Crystals of two elements: effective hole mass, effective electron mass and band gap

Below are 8 crystals of two elements. Their effective hole mass, effective electron mass and band gap were calculated with mBJ. The program was VASP 6.6.1. The crystal structures were relaxed beforehand with r2SCAN. The column with the mean atomic mass needs no calculation. The formula determines it.

| crystal | structure | hole mass (mₑ) | electron mass (mₑ) | mean atomic mass (u) | band gap (eV) |
|---|---|---|---|---|---|
| GaAs | zinc blende | 0.182 | 0.1 | 72 | 1.54 |
| Cs3Bi | Fm-3m | 0.909 | 0.2 | 152 | 1.10 |
| SnS | Cmcm | 0.165 | 0.3 | 75 | 0.69 |
| Al2O3 | Ia-3 | 4.118 | 0.4 | 20 | 7.40 |
| Cs2Te3 | Cmc2_1 | 1.646 | 0.4 | 130 | 0.95 |
| Cs3Sb | Fm-3m | 0.976 | 0.5 | 130 | 1.55 |
| Cs2Se3 | Cmc2_1 | 3.625 | 0.6 | 101 | 1.55 |
| SeO3 | R-3c | 0.991 | 0.7 | 32 | 1.98 |

As a rule, a larger effective hole mass goes with a larger band gap in this table. Not every pair follows the trend. For Cs2Te3, the effective hole mass is 1.646 mₑ and the band gap is 0.95 eV. For GaAs, they are 0.182 mₑ and 1.54 eV. So Cs2Te3 has the larger effective hole mass but the smaller band gap. The band gap ranges from 0.69 eV for SnS to 7.40 eV for Al2O3.